**Calculated ionisation energy, electron affinity and surface energy for films that contain indium**

Listed here are 16 films that contain indium with their ionisation energy, electron affinity and surface energy. These are calculated values, obtained with PBEsol in Quantum ESPRESSO 7.5, not measurements.

| crystal | crystal structure | film | ionisation energy (eV) | electron affinity (eV) | surface energy (J/m²) |
|---|---|---|---|---|---|
| MgTiIn2N4(11-20) | P-6m2 | 3.5 Å | 4.21 | 3.535 | 1.45 |
| InCuTeS(11-20) | R3m | 6.3 Å | 4.75 | 4.721 | 0.37 |
| GaIn2N3(11-20) | P3m1 | 6.8 Å | 5.37 | 4.619 | 1.40 |
| In5As2P3(100) | I-4m2 | 8.4 Å | 5.06 | 4.030 | 0.62 |
| InBSbP(11-20) | P3m1 | 3.9 Å | 5.19 | 4.313 | 0.50 |
| AlGa2InS6(010) | Cm | 5.5 Å | 5.96 | 4.349 | 0.35 |
| AlInSbN(11-20) | P3m1 | 3.9 Å | 5.15 | 3.640 | 0.24 |
| Al2In3Sb4As(11-20) | R3m | 6.7 Å | 4.85 | 4.667 | 0.49 |
| In5Sb3P2(100) | Imm2 | 6.6 Å | 4.84 | 4.555 | 0.52 |
| Sc3InN4(110) | P4/mmm | 4.5 Å | 3.86 | 2.743 | 1.17 |
| GaIn4As5(11-20) | R3m | 8.5 Å | 4.93 | 4.044 | 0.53 |
| GaIn2As2P(010) | Imm2 | 6.2 Å | 4.87 | 4.778 | 0.67 |
| In5SbAs3P(11-20) | R3m | 8.7 Å | 4.89 | 4.030 | 0.49 |
| Al3In2As5(100) | I-4m2 | 6.2 Å | 5.07 | 4.968 | 0.74 |
| AlIn4AsP4(11-20) | R3m | 6.2 Å | 5.28 | 4.729 | 0.72 |
| Ga2In3As5(11-20) | R3m | 4.2 Å | 5.18 | 3.690 | 0.46 |

Knowing the electron affinity of a crystal here tells one little about its ionisation energy. The largest electron affinity in the table belongs to Al3In2As5(100) (4.968 eV). The smallest electron affinity belongs to Sc3InN4(110) (2.743 eV). For the 4 crystals that contain nitrogen, the mean electron affinity comes to 3.634 eV. The remaining crystals give a mean of 4.406 eV.